## Results for crystals that contain oxygen: minimum direct gaps

The table lists the minimum direct gaps of 10 crystals that contain oxygen, which I calculated with PBE0@PBE in GPAW. Before these calculations, the structures were relaxed with PBE. The mean atomic mass is not a calculated result but follows from the formula.

```
crystal,structure,minimum direct gap (eV),mean atomic mass (u)
GaHO2,Pmn2_1,5.361,26
LiNbO3,R3c,6.196,30
ZrO2,P2_1/c,6.385,41
GeSnO4,P-42_1m,3.115,43
CsClO3,R3m,7.856,43
LaLuAl2O6,Pmma,6.860,46
Ca2HfSnO6,Fm-3m,5.881,47
SnO2,Pa-3,2.673,50
BaLaGaO4,I4mm,5.819,59
HfO2,Pca2_1,7.255,70
```

- CsClO3 has the largest minimum direct gap in the table (7.856 eV), and SnO2 has the smallest minimum direct gap (2.673 eV).
- Across these crystals, the mean atomic mass shows no clear dependence on the minimum direct gap.
- The mean minimum direct gap is 3.890 eV for the 3 crystals that contain tin and 6.533 eV for the remaining ones.